Silver-doped crystals: substitution energy, distance to the site's neighbours and change in volume per atom

All entries are calculated values: the substitution energy, distance to the site's neighbours and change in volume per atom of 10 silver-doped crystals, computed with PET-OMat-S using UPET.

```
crystal	crystal structure	defect	substitution energy (eV)	mean distance to neighbours (Å)	change in volume (%)
Mg4GaBi	R-3m	Ag-doped, cell of 24 atoms	0.073	3.073	-0.86
Au2PdSn3	R-3c	Ag-doped, cell of 24 atoms	0.875	2.912	1.36
CdSe	rock salt	Ag-doped, cell of 32 atoms	1.104	2.880	-0.55
AlCu	P4/mmm	Ag-doped, +1.5% biaxial strain in the (001) plane, cell of 32 atoms	0.586	2.827	1.95
Ti2VPt	Heusler	Ag-doped, cell of 32 atoms	2.773	2.746	0.66
NiPd2PtSi2	P-4m2	Ag-doped, cell of 24 atoms	1.718	2.707	0.86
Ba3Zn2Au2P4	P-3m1	Ag-doped, cell of 44 atoms	0.485	2.672	0.18
ZrNi2	cubic Laves	Ag-doped, cell of 24 atoms	1.395	2.551	2.30
CdO	zinc blende	Ag-doped, cell of 32 atoms	2.838	2.275	0.07
RbCdF3	cubic perovskite	Ag-doped, cell of 35 atoms	3.233	2.267	-0.27
```

Distance to the site's neighbours and substitution energy are negatively correlated in this set: crystals whose distance to the site's neighbours is larger mostly have a lower substitution energy. Ag-doped CdSe and Ag-doped Ba3Zn2Au2P4 run counter to this tendency. With 2.880 Å, Ag-doped CdSe has a larger distance to the site's neighbours than Ag-doped Ba3Zn2Au2P4 with 2.672 Å, but a higher substitution energy: 1.104 eV compared with 0.485 eV. Likewise, Ag-doped Ti2VPt combines a larger distance to the site's neighbours than Ag-doped ZrNi2 (2.746 Å versus 2.551 Å) with a higher substitution energy (2.773 eV versus 1.395 eV). Only neutral defects are treated, and their energies assume that atoms are exchanged with the pure elements.